**Calculated lattice parameter c and mean nearest-neighbour distance of crystals of space group P4mm that contain fluorine**

Here we have 8 crystals of space group P4mm that contain fluorine. For each one the table gives the lattice parameter c and mean nearest-neighbour distance. These are calculated values, from PBE+D3(BJ) runs in GPAW.

| crystal | c (Å) | mean nearest-neighbour distance (Å) |
|---|---|---|
| Ba2SnPbF8 | 10.67 | 2.365 |
| InCuCl2F2 | 7.76 | 2.277 |
| Ba2GaAuF8 | 11.25 | 2.275 |
| ScCuBr2F2 | 8.37 | 2.294 |
| Sr2SnPbF8 | 10.13 | 2.305 |
| Ca2SnPbF8 | 9.85 | 2.262 |
| ScCuCl2F2 | 7.97 | 2.246 |
| AgSbBr2F2 | 8.47 | 2.483 |

Look at the mean nearest-neighbour distance and lattice parameter c columns side by side. No clear trend appears in this set. Keep in mind that not every crystal here has been made. Some exist only on paper, and the calculations cannot tell which.